We use GPAW 26.7.0 to calculate, with PBE0@PBE, the ionisation energy and band gap of 11 films that contain silicon. The table collects the results. Before these calculations, we relax the crystal structures with PBEsol.

| crystal | crystal structure | film | ionisation energy (eV) | band gap (eV) |
|---|---|---|---|---|
| Si2Ge3Sn(100) | I-4m2 | 6.1 Å, H-capped | 5.170 | 2.385 |
| Si3GeSn2(100) | I-4m2 | 6.2 Å, H-capped | 5.297 | 2.337 |
| SiGe(010) | Cm | 7.9 Å, H-capped | 5.312 | 2.490 |
| SiC(110) | zinc blende | 6.2 Å, H-capped | 6.154 | 4.083 |
| Si2Ge2AsN3O2(100) | – | 10 Å, As at the surface | 6.213 | 3.058 |
| SiTe2(110) | I-42d | 11.1 Å | 6.294 | 2.287 |
| MgSiN2(110) | I-42d | 9.8 Å | 6.637 | 4.671 |
| SiGeN2O(010) | Cc | 5.6 Å | 7.621 | 4.190 |
| Si2N2O(110) | Cmc2_1 | 9.4 Å | 8.087 | 5.915 |
| LaTaSi2O8(100) | I-4m2 | 10.3 Å | 8.571 | 5.695 |
| SiGeO4(010) | Cmmm | 6.1 Å | 9.725 | 5.148 |

SiGeO4(010) has the highest ionisation energy in the table, 9.725 eV, and Si2Ge3Sn(100) has the lowest ionisation energy, 5.170 eV. On the whole, the crystals with the higher ionisation energy also have the larger band gap. The tendency fails for SiTe2(110) against SiGe(010): the ionisation energy of SiTe2(110) is higher (6.294 eV versus 5.312 eV), and still its band gap is smaller (2.287 eV versus 2.490 eV). The 5 crystals that contain oxygen have a mean ionisation energy of 8.043 eV, while the others average 5.811 eV.